### Summary of calculated maximum atomic spin moment and density of states near the Fermi level in point defects in crystals that contain manganese

This table covers 13 point defects in crystals that contain manganese. The maximum atomic spin moment and density of states near the Fermi level shown for each were computed with PBEsol, and the runs were done in the unnamed plane-wave code.

```
crystal       crystal structure                                      defect  max. spin moment of an atom (μB)  DOS within 0.4 eV of the Fermi level (states/eV per atom)
MnCuO2                     C2/m                  Cd-doped, cell of 36 atoms                               3.2                                                       0.29
MnCuSb                    I-4m2                Mn vacancy, cell of 23 atoms                               3.8                                                       0.36
MnGa4                     Im-3m                  Fe-doped, cell of 30 atoms                               2.1                                                       0.37
Mn3Al10                P6_3/mmc  close pair of Ga dopants, cell of 26 atoms                               0.9                                                       0.52
Mn2GaCo4Si                 R-3m                Mn vacancy, cell of 31 atoms                               2.6                                                       0.62
MnPd                  CsCl type                  Fe-doped, cell of 32 atoms                               3.9                                                       0.71
BaMn2P2                  I4/mmm                  As-doped, cell of 25 atoms                               1.4                                                       0.71
MnFe2Ni5Pd4                Pmm2                                       5% Co                               3.4                                                       0.83
Mn2Co2N                    Cmmm                   C-doped, cell of 25 atoms                               2.1                                                       0.87
Mn2Fe2CoNi11               Pmmm                  Cu-doped, cell of 32 atoms                               3.0                                                       1.05
MnFe2Ni5                   C222  Ni vacancy (site 1 of 4), cell of 31 atoms                               3.0                                                       1.06
MnZnNi6                  P4/mmm                  Cu-doped, cell of 32 atoms                               3.0                                                       1.23
CeMn2Ge2                 I4/mmm                Ge vacancy, cell of 24 atoms                               2.4                                                       1.74
```

Of all the crystals listed, Fe-doped MnPd has the largest maximum atomic spin moment (3.9 μB) and Mn3Al10 (close pair of Ga dopants) the smallest (0.9 μB). Sorting the crystals by density of states near the Fermi level does not put them in any recognizable order of maximum atomic spin moment.